Table of effective hole mass and volume per atom for crystals that contain tellurium

For 12 crystals that contain tellurium, we calculated the effective hole mass and volume per atom with r2SCAN, using VASP, and collect the results in the following table.

```
crystal               hole mass (mₑ)  volume per atom (Å³)
Ge2Sn2TeSe3 (Cm)                 0.2                27.052
Sc2Ge2Te4S (Cm)                  0.3                28.336
Cd6TeSe3S2 (Pm)                  0.3                28.670
Cd6TeSe3S2 (P3m1)                0.3                28.712
InAgTeS (I2_12_12_1)             0.3                28.925
Cd4TeSe2S (Pm)                   0.3                29.451
MgAg2SiTe4 (I-4)                 0.4                31.218
Cd4Te3S (Cm)                     0.3                32.616
Cs2TeCl6 (Fm-3m)                 2.3                32.660
Mg2Cd4Te5S (Cm)                  0.3                32.688
Sc2SnTe (I-42d)                  0.9                35.935
CaTe2 (Pa-3)                     1.0                36.316
```

Looking down the table, one sees that the volume per atom mostly follows the effective hole mass: crystals with a larger effective hole mass usually have a larger volume per atom. A comparison of MgAg2SiTe4 with Mg2Cd4Te5S runs against this tendency: MgAg2SiTe4 has a larger effective hole mass (0.4 mₑ against 0.3 mₑ), and yet its volume per atom, 31.218 Å³, is smaller than the 32.688 Å³ of Mg2Cd4Te5S.

Here, too, the tendency does not hold for Cs2TeCl6 compared with Sc2SnTe. With 2.3 mₑ, Cs2TeCl6 has the larger effective hole mass of the two (against 0.9 mₑ for Sc2SnTe), but its volume per atom, 32.660 Å³, is smaller than that of Sc2SnTe, 35.935 Å³. For the 4 crystals that contain selenium, the mean volume per atom comes to 28.471 Å³. The other crystals give a mean of 32.337 Å³.